## Calculated electron affinity, band gap and ionisation energy of films with (010) faces

For 8 films with (010) faces, the table gives electron affinity, band gap and ionisation energy as calculated with PBEsol in GPAW. The crystal structures were relaxed beforehand with another method, PBE.

| crystal | crystal structure | film | electron affinity (eV) | band gap (eV) | ionisation energy (eV) |
|---|---|---|---|---|---|
| Ga2InN3(010) | Imm2 | 20.0 Å | 5.2 | 0.7 | 5.890 |
| GaIn2Sb2As(010) | Cm | 4.5 Å | 3.6 | 1.2 | 4.854 |
| AlBN2(010) | Cm | 8.2 Å | 2.8 | 2.1 | 4.813 |
| Cd4Te3Se(010) | Cm | 4.6 Å | 3.3 | 2.3 | 5.639 |
| CaV2O6(010) | C2/m | 3.7 Å | 4.7 | 2.4 | 7.184 |
| AlAuC2N4(010) | C2/m | 4.8 Å | 3.1 | 2.5 | 5.643 |
| Si2N2O(010) | Cmc2_1 | 5.5 Å | 3.8 | 2.6 | 6.396 |
| TeO2(010) | P2_12_12_1 | 10.2 Å | 2.6 | 2.7 | 5.324 |

At the top of the range, Ga2InN3(010) reaches an electron affinity of 5.2 eV. At the bottom stands TeO2(010) with 2.6 eV. Crystals with a larger electron affinity mostly have a higher ionisation energy as well, though not without exceptions. Compare GaIn2Sb2As(010) with AlAuC2N4(010): GaIn2Sb2As(010) has the larger electron affinity, 3.6 eV against 3.1 eV, and still its ionisation energy (4.854 eV) is lower than that of AlAuC2N4(010) (5.643 eV).